# Computed maximum gap near the Fermi level and maximum atomic spin moment for a set of point defects in crystals that contain nitrogen

Calculated values of maximum gap near the Fermi level and maximum atomic spin moment are reported here for 10 point defects in crystals that contain nitrogen. They were obtained with the unnamed plane-wave code at the PBE0 level. Structural relaxation had been carried out with PBEsol before the present calculations.

```json
[
  {"crystal": "HfSi4GeN8", "crystal structure": "Pm", "defect": "Si vacancy (site 2 of 4), cell of 41 atoms", "max. gap near the Fermi level (eV)": 1.8, "max. spin moment of an atom (μB)": 0.908},
  {"crystal": "Ge2SnN4", "crystal structure": "P2_1/m", "defect": "Ga-doped, cell of 42 atoms", "max. gap near the Fermi level (eV)": 1.7, "max. spin moment of an atom (μB)": 0.418},
  {"crystal": "BC2N", "crystal structure": "P222_1", "defect": "N interstitial, −0.8% biaxial strain in the (010) plane, cell of 65 atoms", "max. gap near the Fermi level (eV)": 3.4, "max. spin moment of an atom (μB)": 0.265},
  {"crystal": "Sn3N4", "crystal structure": "P31c", "defect": "Sn vacancy (site 1 of 2), cell of 27 atoms", "max. gap near the Fermi level (eV)": 2.0, "max. spin moment of an atom (μB)": 0.745},
  {"crystal": "Ga3AlN4", "crystal structure": "Cm", "defect": "Fe-doped, cell of 32 atoms", "max. gap near the Fermi level (eV)": 4.0, "max. spin moment of an atom (μB)": 3.741},
  {"crystal": "Sc2GaIn2N5", "crystal structure": "R3m", "defect": "N interstitial, cell of 31 atoms", "max. gap near the Fermi level (eV)": 1.3, "max. spin moment of an atom (μB)": 0.176},
  {"crystal": "Si3N4", "crystal structure": "I-43d", "defect": "16.7% Al", "max. gap near the Fermi level (eV)": 4.9, "max. spin moment of an atom (μB)": 0.112},
  {"crystal": "Si3Ge3N8", "crystal structure": "C2", "defect": "Ge vacancy (site 2 of 2), cell of 27 atoms", "max. gap near the Fermi level (eV)": 2.1, "max. spin moment of an atom (μB)": 0.521},
  {"crystal": "AlAsN2O", "crystal structure": "Cc", "defect": "Hg-doped, cell of 30 atoms", "max. gap near the Fermi level (eV)": 2.9, "max. spin moment of an atom (μB)": 0.367},
  {"crystal": "GaN", "crystal structure": "zinc blende", "defect": "Fe-doped, cell of 32 atoms", "max. gap near the Fermi level (eV)": 3.5, "max. spin moment of an atom (μB)": 3.741}
]
```

The data do not reveal any clear connection between the maximum gap near the Fermi level and the maximum atomic spin moment. The values of maximum gap near the Fermi level span the interval between 1.3 eV, for the N interstitial in Sc2GaIn2N5, and 4.9 eV, for Si3N4 with 16.7% Al. The 3 crystals that contain germanium have a mean maximum gap near the Fermi level of 1.9 eV, compared with 3.1 eV for the remainder.